Listed below are 10 crystals of space group Amm2. For each, the mean nearest-neighbour distance, density and band gap were calculated with AM05, using SIESTA 5.4.2.

\begin{tabular}{lrrr}
\hline
crystal & mean nearest-neighbour distance (Å) & density (g/cm³) & band gap (eV) \\
\hline
La2AuPt & 3.0531 & 10.92 & 0.0 \\
KLaHf2O6 & 2.1898 & 7.61 & 3.4 \\
BaTiO3 & 2.0674 & 6.01 & 2.1 \\
ZnCd3Te3Se & 2.6392 & 5.77 & 0.7 \\
GeSnO3 & 1.9950 & 5.77 & 0.9 \\
KLaZr2O6 & 2.1927 & 5.37 & 3.1 \\
SrTiO3 & 2.0779 & 5.12 & 1.9 \\
MgZn3O4 & 1.9512 & 4.72 & 1.5 \\
CaTiO3 & 1.9768 & 3.93 & 2.2 \\
RbAgB2F8 & 1.6286 & 3.16 & 3.9 \\
\hline
\end{tabular}

The density ranges from 3.16 g/cm³ for RbAgB2F8 to 10.92 g/cm³ for La2AuPt. A higher density tends to go with a larger mean nearest-neighbour distance. The rule does not hold for every pair. Against the trend, the mean nearest-neighbour distance of BaTiO3 is smaller than that of KLaZr2O6, at 2.0674 Å against 2.1927 Å. This holds although the density of BaTiO3 is higher, at 6.01 g/cm³ against 5.37 g/cm³. Likewise, KLaHf2O6 runs against the tendency when compared with ZnCd3Te3Se. Its density of 7.61 g/cm³ is higher than the 5.77 g/cm³ of ZnCd3Te3Se. Its mean nearest-neighbour distance of 2.1898 Å is smaller than the 2.6392 Å of ZnCd3Te3Se. In the series CaTiO3 3.93 g/cm³, SrTiO3 5.12 g/cm³, BaTiO3 6.01 g/cm³, only one element changes, moving down its group. The density increases every time.

Some crystals in this list exist only on paper. The calculations do not show whether they can be made.